**Lattice parameter a and density of states near the Fermi level, calculated for crystals of space group R3m that contain sulfur**

This brief covers 10 crystals of space group R3m that contain sulfur. Their lattice parameter a and density of states near the Fermi level were calculated with PBE+D3(BJ), run in GPAW.

| crystal | a (Å) | DOS within 0.2 eV of the Fermi level (states/eV per atom) |
|---|---|---|
| SnTeS | 3.89 | 0.61 |
| TaSeS | 3.36 | 0.74 |
| CdSnS3 | 3.84 | 0.24 |
| In2Te2S | 4.08 | 0.30 |
| GaAuS2 | 4.05 | 0.23 |
| AlAuSeS | 4.10 | 0.13 |
| Pt2TeS | 3.76 | 0.53 |
| HfTeS | 3.67 | 0.34 |
| GaAuSeS | 4.11 | 0.17 |
| TaS2 | 3.30 | 0.73 |

- Where the density of states near the Fermi level is higher, the lattice parameter a is mostly smaller.
- Compare SnTeS with HfTeS: the density of states near the Fermi level is 0.61 states/eV per atom against 0.34 states/eV per atom, so higher for SnTeS, while the lattice parameter a of SnTeS is larger, 3.89 Å against 3.67 Å.
- Crystals that contain gold (3 in the table) average 0.18 states/eV per atom in density of states near the Fermi level, and the rest 0.50 states/eV per atom.